**Notes on point defects in crystals that contain selenium: defect formation energy, outward shift of the neighbours and maximum shift of a host atom**

We look at 13 point defects in crystals that contain selenium in this table. The defect formation energy, outward shift of the neighbours and maximum shift of a host atom were calculated with PET-OMat-S+D3(BJ), using UPET 0.3.1.

```
crystal      crystal structure                                                                                     defect  defect formation energy (eV)  mean outward shift of neighbours (Å)  max. shift of a host atom (Å)
W2Mo2Se7S                 P3m1                                          Se-on-Mo antisite (site 2 of 2), cell of 36 atoms                          4.59                                  0.13                          0.168
Ga4TeSe2S                 P3m1                                                         Se-on-S antisite, cell of 32 atoms                          0.19                                  0.04                          0.043
Hf3Se5S                   P3m1                                           S-on-Se antisite (site 3 of 5), cell of 36 atoms                         -0.54                                 -0.03                          0.031
GaIn3Se2S2                 R3m                     Ga vacancy, +2.4% biaxial strain in the (0001) plane, cell of 31 atoms                          1.99                                  0.27                          1.232
Sn4SeS7                     Pm                                           Sn-on-S antisite (site 5 of 7), cell of 24 atoms                          1.64                                  0.03                          0.667
ZrSnSe4                  P-3m1                                                 Se vacancy (site 2 of 4), cell of 35 atoms                          3.02                                  0.33                          0.355
Zn3CdTe2SeS                 Cm                                                        Se-on-Cd antisite, cell of 32 atoms                          2.03                                  0.04                          0.321
HfSeS                     P3m1                                                               Se vacancy, cell of 26 atoms                          3.12                                  0.27                          0.265
Cd4TeSeS2                   Pm                                                        Se-on-Te antisite, cell of 32 atoms                         -0.54                                 -0.13                          0.145
ZnCdHgSe3                 Imm2                                                               Hg vacancy, cell of 29 atoms                          1.96                                 -0.36                          0.457
InSe                     P-6m2  In-on-Se antisite (site 1 of 2), −2% biaxial strain in the (0001) plane, cell of 32 atoms                          1.45                                 -0.13                          0.189
HfSnSe4                  P-3m1                                                        Hf-on-Sn antisite, cell of 24 atoms                         -2.43                                 -0.03                          0.037
Bi4Se3                    R-3m                                          Bi-on-Se antisite (6-fold site), cell of 28 atoms                          1.71                                  0.08                          0.200
```

In most cases a larger outward shift of the neighbours goes with a higher defect formation energy. The tendency does not always hold. For the Se-on-S antisite in Ga4TeSe2S the outward shift of the neighbours is 0.04 Å, for the Hg vacancy in ZnCdHgSe3 it is -0.36 Å. The defect formation energy of the Se-on-S antisite in Ga4TeSe2S is 0.19 eV, which is lower than the 1.96 eV of the Hg vacancy in ZnCdHgSe3. The same happens with the S-on-Se antisite in Hf3Se5S and the In-on-Se antisite in InSe. The S-on-Se antisite in Hf3Se5S has a larger outward shift of the neighbours than the In-on-Se antisite in InSe (-0.03 Å vs. -0.13 Å). But the defect formation energy of the S-on-Se antisite in Hf3Se5S is lower: -0.54 eV vs. 1.45 eV. The 3 crystals that contain cadmium have a mean outward shift of the neighbours of -0.15 Å. For the others the mean is 0.10 Å.

Each defect is neutral. Its energy is counted for atoms exchanged with the pure elements.